# Table of minimum direct gaps for crystals of two elements

Calculated with HSE06 in VASP, the minimum direct gaps of 9 crystals of two elements are set out below. The geometries were taken from an earlier relaxation with r2SCAN. The mean atomic mass requires no calculation, being determined by the formula.

| crystal | minimum direct gap (eV) | mean atomic mass (u) |
|---|---|---|
| SiGe3 (P6_3mc) | 0.89 | 61 |
| NaSb (P2_1/c) | 1.12 | 72 |
| GaN (wurtzite) | 3.19 | 42 |
| TiO2 (P3_121) | 5.16 | 27 |
| Si3Ge (P3m1) | 1.39 | 39 |
| PbSe (P6_3/mmc) | 1.76 | 143 |
| Ta2S5 (C2/c) | 1.13 | 75 |
| Si3Ge (Pmc2_1) | 1.00 | 39 |
| ScN (WC type) | 0.96 | 29 |

The values of minimum direct gap span the interval between SiGe3, with 0.89 eV, and TiO2, with 5.16 eV. No clear pattern links the minimum direct gap to the mean atomic mass in these data.